This table lists the bulk modulus, density and longitudinal speed of sound of 9 crystals that contain bismuth, as calculated with PBEsol in VASP.

```
crystal            structure  bulk modulus (GPa)  density (g/cm³)  longitudinal speed of sound (km/s)
Cs3BiSbBr9              P3m1                11.8              4.6                                2.09
CsNa2Bi              Heusler                16.7              4.8                                2.41
K2AuBi                  Cmcm                16.8              5.9                                2.14
Mg3BiSb                 C2/m                42.5              5.0                                3.62
KBiO3       cubic perovskite                94.8              6.6                                5.38
PdBiSe                 P2_13                95.3              9.9                                3.72
NbBiO4              I4_1/amd               122.2              6.5                                5.07
Ni2BiAs                P-6m2               125.3             10.2                                4.11
K2TaBiO6               Fm-3m               151.8              6.9                                6.43
```

The highest density in the table belongs to Ni2BiAs (10.2 g/cm³), the lowest to Cs3BiSbBr9 (4.6 g/cm³). Bulk modulus and density tend to rise together here: a higher density mostly comes with a higher bulk modulus. Not every pair follows this. For K2AuBi, the density is higher than for Mg3BiSb (5.9 g/cm³ against 5.0 g/cm³), but the bulk modulus is lower (16.8 GPa against 42.5 GPa).